The band gaps shown in the table for 10 crystals that contain nitrogen are not measured but computed, using HSE06 as implemented in the unnamed code. Unlike the other columns, the mean atomic mass is not computed from the calculations. It is fixed by the formula alone.

```
crystal,band gap (eV),mean atomic mass (u)
BN (zinc blende),5.8,12.41
NH4Br (P-43m),5.5,16.32
KCSN (Pbcm),5.3,24.29
GaAlN2 (P3m1),4.2,31.18
Mg2NCl (R-3m),3.7,24.52
GaN (zinc blende),3.0,41.87
LaN (zinc blende),2.2,76.46
InN (wurtzite),0.7,64.41
InN (zinc blende),0.5,64.41
LaN (CsCl type),0.0,76.46
```

BN stands out with a band gap of 5.8 eV, the largest in the table, while the band gap of LaN (CsCl type), at 0.0 eV, is the smallest. The table suggests that the band gap runs against the mean atomic mass, so that a higher mean atomic mass generally goes along with a smaller band gap. LaN (zinc blende) and InN (zinc blende) run against this tendency. LaN (zinc blende) has the higher mean atomic mass (76.46 u against 64.41 u), while its band gap of 2.2 eV is larger than the 0.5 eV of InN (zinc blende).